### Density of states near the Fermi level, shear modulus and longitudinal speed of sound across crystals of space group P-3m1 that contain nitrogen

For 17 crystals of space group P-3m1 that contain nitrogen, we calculated the density of states near the Fermi level, shear modulus and longitudinal speed of sound. The calculations used r2SCAN and were carried out in the unnamed code.

```
crystal	DOS within 0.2 eV of the Fermi level (states/eV per atom)	shear modulus (GPa)	longitudinal speed of sound (km/s)
ZrHf2C2N	0.15	192	6.83
Hf2TiC2N	0.17	200	7.00
Hf2TaC2N	0.23	200	6.36
Zr2TaC2N	0.26	190	7.55
ZrHf2CN2	0.27	183	6.73
Zr2HfCN2	0.27	173	7.28
Zr2HfN3	0.30	162	7.18
Hf2NbCN2	0.30	184	6.71
Nb4Al2CN	0.31	118	7.34
HfTi2CN2	0.32	185	7.79
Hf2TiCN2	0.33	189	6.87
TiNbN2	0.35	167	8.76
HfNb2CN2	0.35	168	7.11
Nb4Si2CN	0.36	101	7.19
Zr4Al2CN	0.38	98	7.02
TaMo2C2N	0.46	149	7.04
Nb4Ru2CN	0.66	82	6.34
```

Crystals with a higher density of states near the Fermi level tend to have a lower shear modulus. The tendency does not hold for Hf2TiCN2 and Zr2HfCN2. Of the two, Hf2TiCN2 has the higher density of states near the Fermi level, at 0.33 states/eV per atom compared with 0.27 states/eV per atom. But its shear modulus of 189 GPa is higher than the 173 GPa of Zr2HfCN2. Split the table in two. The 10 crystals that contain hafnium average 0.27 states/eV per atom in density of states near the Fermi level, and the remaining ones average 0.40 states/eV per atom.